This table holds calculated density, formation energy, volume per atom and band gap for 9 crystals of four elements. The calculations used PBEsol and were run in Quantum ESPRESSO.

| crystal | density (g/cm³) | formation energy (eV/atom) | volume per atom (Å³) | band gap (eV) |
|---|---|---|---|---|
| La4FeRu3Si4 (I-42m) | 6.96 | -0.745 | 20.407 | 0.0 |
| HfPtRuSi2 (I-4m2) | 11.60 | -0.835 | 15.193 | 0.0 |
| Li4YNbN4 (P2/m) | 4.37 | -1.052 | 10.102 | 1.0 |
| Zr2TiMo2N5 (R-3m) | 7.82 | -1.284 | 10.450 | 0.0 |
| ScAlSiO (R-3m) | 3.07 | -1.452 | 15.680 | 0.0 |
| TiSi2GeO8 (Immm) | 4.75 | -2.565 | 8.883 | 1.6 |
| Ca2TiSnO6 (Pmm2) | 4.53 | -2.700 | 12.551 | 2.8 |
| Ba3HfTiO7 (I4mm) | 6.97 | -3.239 | 14.892 | 1.9 |
| KYHf2O6 (P4/mmm) | 7.29 | -3.247 | 13.231 | 3.1 |

The 5 crystals that contain oxygen have a mean band gap of 1.9 eV. The others have a mean of 0.2 eV. A higher formation energy tends to go with a smaller band gap. This is a tendency, not a strict rule. An exception: Li4YNbN4 has a higher formation energy than ScAlSiO (-1.052 eV/atom against -1.452 eV/atom), yet its band gap of 1.0 eV is larger than the 0.0 eV of ScAlSiO. Band gaps calculated with PBEsol are usually smaller than measured ones.